Notes on transverse speed of sound, shear modulus and mean nearest-neighbour distance of crystals of space group Cmmm that contain molybdenum

For 9 crystals of space group Cmmm that contain molybdenum I calculated the transverse speed of sound, shear modulus and mean nearest-neighbour distance with SevenNet-l3i5, using SevenNet. The results are in the table.

```
crystal  transverse speed of sound (km/s)  shear modulus (GPa)  mean nearest-neighbour distance (Å)
WMoSi4                               3.53                   99                                 2.60
W2MoO9                               4.27                   98                                 1.93
TaMo                                 1.91                   49                                 2.76
Al2Mo                                2.81                   43                                 2.64
TiMo3                                2.18                   41                                 2.72
NbMo3                                2.00                   38                                 2.72
TiMo7                                1.97                   36                                 2.72
AgMo3                                1.73                   30                                 2.71
TiMo                                 1.98                   29                                 2.73
```

Of all entries, W2MoO9 comes out with the highest transverse speed of sound (4.27 km/s). The lowest transverse speed of sound is that of AgMo3, at 1.73 km/s. On the whole, the mean nearest-neighbour distance is smaller where the transverse speed of sound is higher. TiMo and AgMo3 go against this. TiMo has the higher transverse speed of sound of the two, 1.98 km/s compared with 1.73 km/s, but its mean nearest-neighbour distance, 2.73 Å, is larger than the 2.71 Å of AgMo3.